Here we collect the outward shift of the neighbours and maximum shift of a host atom of 10 point defects in crystals that contain silicon. The values come from calculations with PBEsol, run in VASP 6.6.1.

```
crystal    crystal structure                                                           defect  mean outward shift of neighbours (Å)  max. shift of a host atom (Å)
Si3Sn                   P3m1                      Si vacancy (next to 4 Si), cell of 35 atoms                                −0.579                            2.1
SiGeO4               P-42_1m              O vacancy (next to 2 Ge and 1 Si), cell of 23 atoms                                −0.174                            0.6
Si5Ge6C                 P3m1                       Ge vacancy (site 2 of 6), cell of 35 atoms                                −0.442                            0.5
ZrHfSi2O8              I-4m2                        O vacancy (site 2 of 2), cell of 35 atoms                                −0.237                            0.3
WSiC2                   P3m1                                     Si vacancy, cell of 35 atoms                                 0.202                            0.2
TiSi2                   Fddd                                     Ti vacancy, cell of 35 atoms                                −0.040                            0.1
CoNiSi4                 R-3m                              Si-on-Ni antisite, cell of 24 atoms                                 0.095                            0.1
FeSi                   P2_13                                     Si vacancy, cell of 31 atoms                                −0.036                            0.1
TiNbW2Si4               Pmm2  Ti-on-W antisite (next to 4 Nb, 6 Si and 2 W), cell of 32 atoms                                 0.018                            0.1
Si3GeSn2                P3m1      Ge-on-Si antisite (next to 3 Si and 1 Sn), cell of 24 atoms                                 0.042                            0.0
```

The Si vacancy in WSiC2 has the largest outward shift of the neighbours in the table, 0.202 Å. The Si vacancy in Si3Sn has the smallest, −0.579 Å. The maximum shift of a host atom and the outward shift of the neighbours tend to move in opposite directions. A larger maximum shift of a host atom usually goes with a smaller outward shift of the neighbours. The Si vacancy in WSiC2 and the Ti vacancy in TiSi2 break the pattern. The maximum shift of a host atom is 0.2 Å for the Si vacancy in WSiC2 and 0.1 Å for the Ti vacancy in TiSi2. The outward shift of the neighbours is 0.202 Å for the Si vacancy in WSiC2 and −0.040 Å for the Ti vacancy in TiSi2, so that of the Si vacancy in WSiC2 is larger.